The following table gives surface energy and work function for 17 films with (11-20) faces. The values were obtained with PBEsol, as implemented in GPAW.

\begin{tabular}{lrrrr}
\hline
crystal & crystal structure & film & surface energy (J/m²) & work function (eV) \\
\hline
BaSn5(11-20) & P6/mmm & 10.7 Å & 0.467 & 3.863 \\
CdPb(11-20) & WC type & 8.5 Å & 0.428 & 3.763 \\
NiS(11-20) & R3m & 9.4 Å & 0.822 & 5.290 \\
Ba2SrSi6(11-20) & P-3m1 & 8.0 Å & 0.611 & 3.343 \\
VSe(11-20) & NiAs type & 3.6 Å & 0.443 & 4.479 \\
Al4NiRu(11-20) & R-3m & 6.1 Å & 1.584 & 4.421 \\
Al7Ni(11-20) & P-6m2 & 7.1 Å & 1.163 & 4.150 \\
CoRh(11-20) & WC type & 5.2 Å & 2.736 & 4.677 \\
In3TeSeS(11-20) & P3m1 & 8.3 Å & 0.304 & 4.336 \\
Al2CS(11-20) & R3m & 10.2 Å & 1.166 & 4.077 \\
ZnSnSb2(11-20) & R3m & 6.7 Å & 0.525 & 4.884 \\
ScB2(11-20) & P6/mmm & 10.9 Å & 3.269 & 3.744 \\
InAuSb2(11-20) & P3m1 & 4.3 Å & 0.404 & 4.859 \\
CoNiSbI(11-20) & P3m1 & 7.8 Å & 0.648 & 4.400 \\
TaC(11-20) & WC type & 7.6 Å & 2.851 & 4.047 \\
GeSn2Pb(11-20) & P3m1 & 6.7 Å & 0.473 & 4.577 \\
TiWN2(11-20) & P-6m2 & 4.3 Å & 3.228 & 4.100 \\
\hline
\end{tabular}

A plot of the surface energy against the work function would show no clear trend for this set. In this set, In3TeSeS(11-20) has the lowest surface energy, 0.304 J/m², and ScB2(11-20) the highest, 3.269 J/m². With nearly equal work function, 4.077 eV for Al2CS(11-20) and 4.047 eV for TaC(11-20), the two crystals still differ clearly in surface energy, 1.166 J/m² compared with 2.851 J/m².